Crystals of space group Pm compared by volume per atom, lattice parameter b and minimum direct gap

This table gives volume per atom, lattice parameter b and minimum direct gap for 8 crystals of space group Pm. None of these values are measured. They come from PBE+D3 calculations carried out in SIESTA.

```
crystal      volume per atom (Å³)   b (Å)  minimum direct gap (eV)
Ga8Te3Se3S2                  27.1  3.9250                     0.50
Zn3HgS4                      21.3  3.8966                     1.31
MgZnO2                       12.2  3.3047                     1.86
Ga3AlN4                      11.4  3.1877                     2.34
RbNaH2O2                     16.1  4.0843                     2.56
CsNaH2O2                     18.4  4.1993                     2.60
KNaH2O2                      13.0  3.8390                     2.94
LaBrCl2                      28.1  4.4557                     3.47
```

The volume per atom is largest for LaBrCl2 (28.1 Å³) and smallest for Ga3AlN4 (11.4 Å³). The lattice parameter b and the volume per atom tend to go together in this table: a larger lattice parameter b usually comes with a larger volume per atom. The trend does not hold for RbNaH2O2 and Zn3HgS4. The lattice parameter b is 4.0843 Å for RbNaH2O2 and 3.8966 Å for Zn3HgS4, while the volume per atom is 16.1 Å³ and 21.3 Å³ respectively, so the volume per atom of RbNaH2O2 is smaller. If we separate out the 4 crystals that contain oxygen, their mean volume per atom comes to 14.9 Å³, against 22.0 Å³ for the rest. The series KNaH2O2 13.0 Å³, RbNaH2O2 16.1 Å³, CsNaH2O2 18.4 Å³ replaces one element by the next one down its group each time. The volume per atom goes up at each step.